This table gives calculated values, not measured ones: the substitution energy and distance to the site's neighbours of 10 point defects in crystals that contain tellurium, obtained with PET-OMAD-S in UPET.

```
crystal        crystal structure                             defect  substitution energy (eV)  mean distance to neighbours (Å)
Ba3Zn3P2TeO14               P321         Ge-doped, cell of 46 atoms                     4.027                            1.758
Mg2Zn3Te5                    R3m          P-doped, cell of 40 atoms                     1.240                            2.437
PdTeSe                      P3m1          S-doped, cell of 27 atoms                     0.158                            2.467
CdTe                 zinc blende         Ag-doped, cell of 32 atoms                     0.975                            2.747
Sn2TeS                      R-3m          P-doped, cell of 28 atoms                     0.884                            2.817
TeS3                       Im-3m          I-doped, cell of 32 atoms                     0.670                            2.832
Sn4Pb2Te3Se3                P2/m         In-doped, cell of 24 atoms                     0.046                            3.024
NbTe2                          –  Sb-doped, sheet, cell of 36 atoms                     2.345                            3.032
In2GeTe4                       –   I-doped, sheet, cell of 28 atoms                    −0.798                            3.056
CdPbTeSe                     R3m         Br-doped, cell of 28 atoms                    −0.957                            3.172
```

- Of all entries, Br-doped CdPbTeSe reaches the largest distance to the site's neighbours (3.172 Å), while Ge-doped Ba3Zn3P2TeO14 shows the smallest (1.758 Å).
- Ranking the crystals by distance to the site's neighbours and by substitution energy gives broadly opposite orders, with a larger distance to the site's neighbours usually meaning a lower substitution energy.
- Sb-doped NbTe2 departs from this tendency: its distance to the site's neighbours is larger than that of S-doped PdTeSe (3.032 Å against 2.467 Å), yet its substitution energy is higher (2.345 eV against 0.158 eV).
- Sb-doped NbTe2 and I-doped In2GeTe4 have nearly the same distance to the site's neighbours (3.032 Å and 3.056 Å) but clearly different values of the substitution energy (2.345 eV and −0.798 eV).

Defect energies here are for neutral defects, with the pure elements as the reference for added or removed atoms.